This table gives calculated values of the electronic permittivity and minimum direct gap for 8 crystals that contain gallium, with every calculation done in the unnamed code at the r2SCAN+D3(BJ) level. All calculations were done on structures that had previously been relaxed with r2SCAN.

\begin{tabular}{lrrr}
\hline
crystal & structure & electronic relative permittivity & minimum direct gap (eV) \\
\hline
GaCuSiSe4 & I-4 & 7.5 & 1.88 \\
GaAgSiSe4 & I-4 & 6.5 & 2.35 \\
LiGaSiSe4 & I-4 & 5.4 & 3.22 \\
GaAuSiSe4 & I-4 & 7.9 & 1.58 \\
NbGa2SbO8 & Cm & 4.0 & 3.44 \\
TaNbGa2O8 & P2 & 4.8 & 3.87 \\
Al3GaO6 & R-3 & 3.2 & 5.81 \\
Al2GaInO6 & Cm & 3.6 & 3.21 \\
\hline
\end{tabular}

There is a tendency in the table for a larger minimum direct gap to go together with a lower electronic permittivity, even if not every crystal fits it. An example that breaks the trend is TaNbGa2O8, whose minimum direct gap of 3.87 eV is larger than the 3.21 eV of Al2GaInO6, but whose electronic permittivity of 4.8 is higher than the 3.6 of Al2GaInO6.